## Distance to the site's neighbours and change in volume per atom for a set of point defects in crystals that contain silicon

The table below gives distance to the site's neighbours and change in volume per atom for 9 point defects in crystals that contain silicon, calculated with PET-MAD-S 1.6 using UPET.

\begin{tabular}{lrrrr}
\hline
crystal & crystal structure & defect & mean distance to neighbours (Å) & change in volume (\%) \\
\hline
Si2Ge3Sn & P3m1 & 12.5\% B & 2.1818 & -3.551 \\
Si & R-3m & Ge-doped, +1\% biaxial strain in the (111) plane, cell of 32 atoms & 2.4066 & 0.165 \\
HfMoSi & Pnma & 12.5\% Al & 2.7214 & 0.891 \\
Nb3Si & Pm-3n & Sn-doped, cell of 32 atoms & 2.9570 & 1.661 \\
SiGe5Sn2 & P3m1 & 25\% In & 2.6038 & -0.294 \\
TiSi & Pnma & 12.5\% Nb & 2.6421 & 0.227 \\
MoSi & P2\_13 & 25\% Bi & 2.9361 & 11.413 \\
Pt3IrSi4 & Pm & 12.5\% Ga & 2.6370 & 0.948 \\
PdSi & Pnma & 25\% Ga & 2.6218 & 1.369 \\
\hline
\end{tabular}

The largest distance to the site's neighbours here is that of Sn-doped Nb3Si, 2.9570 Å, and the smallest is that of Si2Ge3Sn with 12.5% B, 2.1818 Å. Across the table, a larger change in volume per atom tends to go with a larger distance to the site's neighbours. PdSi with 25% Ga and HfMoSi with 12.5% Al go against this tendency. PdSi with 25% Ga has the larger change in volume per atom of the two (1.369 % against 0.891 %), yet its distance to the site's neighbours (2.6218 Å) is smaller than that of HfMoSi with 12.5% Al (2.7214 Å).